For 12 crystals that contain silver, the table gives the density, volume per atom and formation energy as calculated with PET-MAD-S 1.6 using UPET 0.3.1. Mean atomic masses come from the chemical formulas, not from the calculations.

| crystal | structure | mean atomic mass (u) | density (g/cm³) | volume per atom (Å³) | formation energy (eV/atom) |
|---|---|---|---|---|---|
| LuAgPF | R3m | 83 | 8.366 | 16.51 | −1.721 |
| NaAgIBr | R3m | 84 | 4.988 | 28.10 | −1.102 |
| BaAgSb | P6_3/mmc | 122 | 6.402 | 31.73 | −0.944 |
| AgPdSnSb | P3m1 | 114 | 8.508 | 22.19 | −0.211 |
| ScAg4 | I4/m | 95 | 8.858 | 17.86 | −0.186 |
| AgIrTe4 | P2_1/c | 135 | 8.662 | 25.89 | −0.181 |
| TlAgTe2 | I-4m2 | 142 | 7.997 | 29.46 | −0.064 |
| Cu2AgAu3Sn2 | Pm | 133 | 12.200 | 18.09 | 0.032 |
| GaAg9Sn2 | P-3m1 | 106 | 9.612 | 18.40 | 0.044 |
| CdCuAg | Imma | 95 | 9.409 | 16.70 | 0.062 |
| Cu5Ag3 | I4/mmm | 80 | 9.686 | 13.74 | 0.122 |
| Ag2HgBi | F-43m | 156 | 11.426 | 22.72 | 0.207 |

Cu2AgAu3Sn2 has the highest density in the table (12.200 g/cm³). The lowest belongs to NaAgIBr (4.988 g/cm³). As a rule, the density is higher where the formation energy is higher, with some exceptions.

BaAgSb has a higher formation energy than LuAgPF (−0.944 eV/atom against −1.721 eV/atom). Its density, at 6.402 g/cm³, is nevertheless lower than the 8.366 g/cm³ of LuAgPF. For the 3 crystals that contain copper, the mean density comes to 10.432 g/cm³. For the others it comes to 8.313 g/cm³.